**Crystals that contain aluminium: bulk modulus and elastic constant C44**

Calculations with PET-OMat-S in UPET 0.3.1 gave the bulk modulus and elastic constant C44 of the 10 crystals that contain aluminium listed here.

| crystal | structure | bulk modulus (GPa) | C44 (GPa) |
|---|---|---|---|
| AlB4PN4 | R3m | 246 | 151.45 |
| NbAlC2 | P4/mmm | 242 | 148.28 |
| Al3Co2Ir | P4/mmm | 190 | 129.32 |
| Al4Ni3Rh | P4/mmm | 164 | 114.97 |
| Al2NiCu | P-6m2 | 123 | 87.21 |
| YAl3NiPd | P6_3/mmc | 111 | 70.02 |
| TiAlCu | P3m1 | 97 | 34.17 |
| AlInAsP | P3m1 | 62 | 27.93 |
| Al2TeC | R3m | 59 | 18.95 |
| ScAlCl6 | R-3 | 26 | 32.50 |

- As a tendency, the bulk modulus was higher for crystals with a higher elastic constant C44.
- ScAlCl6 was an exception when compared with AlInAsP. Its elastic constant C44 was higher, 32.50 GPa against 27.93 GPa, and yet its bulk modulus was lower, 26 GPa against 62 GPa.
- AlB4PN4 had the highest bulk modulus in the table (246 GPa), and ScAlCl6 had the lowest bulk modulus (26 GPa).